Listed below are the formation energy, band gap, lattice parameter b and volume per atom of 14 crystals of space group P2/m that contain oxygen, as calculated with PBE using Quantum ESPRESSO 7.5. It is known that PBE usually gives band gaps smaller than those measured.

| crystal | formation energy (eV/atom) | band gap (eV) | b (Å) | volume per atom (Å³) |
|---|---|---|---|---|
| Li4CoCuO4 | -1.3742 | 0.00 | 2.81 | 9.539 |
| MgZnSi2O6 | -2.2954 | 3.17 | 2.86 | 9.819 |
| Li4MnCuO4 | -1.4994 | 0.00 | 2.83 | 9.835 |
| Mn3MoO8 | -1.7693 | 0.00 | 2.87 | 9.910 |
| LiV2O4 | -2.2708 | 0.00 | 2.90 | 10.334 |
| IrRu3O8 | -0.9728 | 0.00 | 3.14 | 10.715 |
| ZrHfNb2O8 | -2.8210 | 0.00 | 3.57 | 10.752 |
| AlGaCu2O4 | -1.6607 | 1.28 | 2.95 | 10.826 |
| NaLiIr2O4 | -0.9582 | 1.32 | 3.22 | 10.906 |
| TiRuW2O8 | -1.9624 | 0.00 | 2.87 | 11.109 |
| HfTi3O8 | -3.1187 | 1.98 | 3.05 | 11.192 |
| Ta3VO8 | -2.5890 | 0.00 | 3.00 | 11.709 |
| Ta3NbO8 | -2.5636 | 0.00 | 2.90 | 12.009 |
| Ba4SnPbO8 | -2.0639 | 1.37 | 3.58 | 18.008 |

With 18.008 Å³, Ba4SnPbO8 has the largest volume per atom of all crystals in the table, whereas the volume per atom of Li4CoCuO4 is smallest, at 9.539 Å³. The lattice parameters b and volumes per atom in the table are broadly correlated: crystals with a larger lattice parameter b mostly show a larger volume per atom. This trend is not followed by ZrHfNb2O8 and Ta3NbO8. For ZrHfNb2O8, the lattice parameter b is 3.57 Å and the volume per atom is 10.752 Å³, while for Ta3NbO8 they are 2.90 Å and 12.009 Å³. Thus the lattice parameter b of ZrHfNb2O8 is larger, but its volume per atom is smaller. ZrHfNb2O8 and Ba4SnPbO8 have nearly the same lattice parameter b (3.57 Å and 3.58 Å), but their volumes per atom differ clearly (10.752 Å³ and 18.008 Å³).